On the mean nearest-neighbour distance and density of crystals of space group P4_12_12

This table collects calculated values of mean nearest-neighbour distance and density for 11 crystals of space group P4_12_12. The calculations used PET-OMat-S as implemented in UPET 0.3.1. The mean atomic mass is not a result of the calculations. It follows directly from the formula.

| crystal | mean atomic mass (u) | mean nearest-neighbour distance (Å) | density (g/cm³) |
|---|---|---|---|
| SiO2 | 20 | 1.6250 | 2.176 |
| SeO2 | 37 | 1.6886 | 3.774 |
| GeO2 | 35 | 1.7654 | 3.679 |
| LiAlO2 | 16 | 1.8191 | 2.551 |
| TeO2 | 53 | 1.9131 | 5.607 |
| NaFeO2 | 28 | 2.0015 | 3.147 |
| SnF2 | 52 | 2.1376 | 4.472 |
| ZnP2 | 42 | 2.2515 | 3.487 |
| ZnP4 | 38 | 2.2687 | 3.384 |
| CdP4 | 47 | 2.3006 | 3.738 |
| HgP4 | 65 | 2.3070 | 4.994 |

On the whole, the crystals with the larger mean nearest-neighbour distance are also those with the higher mean atomic mass. Compare ZnP4 with TeO2. The mean nearest-neighbour distance is 2.2687 Å for ZnP4 and 1.9131 Å for TeO2. The mean atomic mass, however, is 38 u for ZnP4 and 53 u for TeO2, so it is lower for ZnP4. The tendency also fails for LiAlO2 and SeO2. The mean nearest-neighbour distance is larger for LiAlO2 (1.8191 Å) than for SeO2 (1.6886 Å). The mean atomic mass, by contrast, is lower for LiAlO2 (16 u) than for SeO2 (37 u). Down the group, the mean nearest-neighbour distance increases without interruption: ZnP4 2.2687 Å, CdP4 2.3006 Å, HgP4 2.3070 Å.